Calculated density, lattice parameter a and Debye temperature for a set of crystals of the CsCl type

This screening covered 12 crystals of the CsCl type. Their density, lattice parameter a and Debye temperature were computed with LDA in GPAW and are collected in the table.

```
crystal  density (g/cm³)   a (Å)  elastic Debye temperature (K)
AlCo               6.499  2.8000                            648
AlNi               6.248  2.8344                            538
NiGe               8.943  2.8998                            202
FeRh              10.422  2.9355                            392
AlRh               8.339  2.9573                            489
InNi              10.065  3.0591                            301
HfRu              14.414  3.1816                            355
ZrRu               9.723  3.2024                            386
ScPt              11.828  3.2301                            255
ScAg               6.824  3.3379                            287
ScCd               6.454  3.4339                            291
YZn                6.126  3.4710                            290
```

The density ranges from 6.126 g/cm³ for YZn to 14.414 g/cm³ for HfRu. Across the table, the Debye temperature does not follow the density in any obvious way. Among the crystals that contain aluminium, 3 in number, the mean density is 7.029 g/cm³, against 9.422 g/cm³ among the others. With almost equal density, 6.499 g/cm³ for AlCo and 6.454 g/cm³ for ScCd, the two crystals still differ clearly in Debye temperature: 648 K and 291 K. As is usual for LDA, the calculated volumes tend to be slightly too small, and the densities correspondingly slightly too high.